# Net spin moment per atom outside the frozen 4f shells, volume per atom and formation energy in crystals of space group C2/m

For 8 crystals of space group C2/m, net spin moment per atom outside the frozen 4f shells, volume per atom and formation energy were calculated with PBE, using VASP 6.6.1. The results are collected below.

```
crystal     net moment per atom, without frozen 4f (μB)  volume per atom (Å³)  formation energy (eV/atom)
TbSc2NiC4                                         0.000                  12.1                      −0.335
Pr2FeSiGe5                                        0.000                  20.4                      −0.462
Tm2MnGe3                                          0.000                  20.0                      −0.547
DyHoFeSn2                                         0.001                  23.8                      −0.478
TbMn2Al9Fe                                        0.048                  15.1                      −0.340
DyY2Mn9Pt2                                        0.224                  16.1                      −0.116
Pr2Mn17C2                                         0.244                  12.8                       0.002
Pr8Mn5C12                                         0.440                  16.6                      −0.051
```

A higher formation energy tends to come with a larger net spin moment per atom outside the frozen 4f shells. TbSc2NiC4 and DyHoFeSn2 go against this. TbSc2NiC4 has the higher formation energy (−0.335 eV/atom against −0.478 eV/atom), yet its net spin moment per atom outside the frozen 4f shells, 0.000 μB, is smaller than that of DyHoFeSn2, 0.001 μB. The mean formation energy is −0.128 eV/atom among the 3 crystals that contain carbon and −0.389 eV/atom among the others.

Compared with measurements, PBE tends to give slightly larger volumes and therefore slightly lower densities.